Each of the 11 sheets that contain bismuth in the table was calculated with PBE in VASP 6.6.1, and the columns give the resulting maximum atomic spin moment and band gap.

| crystal | max. spin moment of an atom (μB) | band gap (eV) |
|---|---|---|
| MnBi2S4 | 4.31 | 0.890 |
| MnBiSbS4 | 4.29 | 0.646 |
| MnBi2Se4 | 4.29 | 0.603 |
| MnBi2Te2S2 | 4.25 | 0.523 |
| MnBiSbSe4 | 4.26 | 0.382 |
| ScMnBiTe4 | 4.23 | 0.337 |
| VBiTe3 | 2.10 | 0.000 |
| MnAlBiTe4 | 4.16 | 0.000 |
| ZrTiBi2Br2 | 0.37 | 0.000 |
| MnGaBiTe4 | 4.00 | 0.000 |
| MnInBiTe4 | 4.17 | 0.000 |

The maximum atomic spin moment ranges from 0.37 μB for ZrTiBi2Br2 to 4.31 μB for MnBi2S4. Most crystals with a larger band gap also show a larger maximum atomic spin moment, although the pattern is not strict. Compare MnBi2Te2S2 and MnBiSbSe4: the band gap is 0.523 eV for MnBi2Te2S2 and 0.382 eV for MnBiSbSe4, yet the maximum atomic spin moment of MnBi2Te2S2, 4.25 μB, is smaller than that of MnBiSbSe4, 4.26 μB.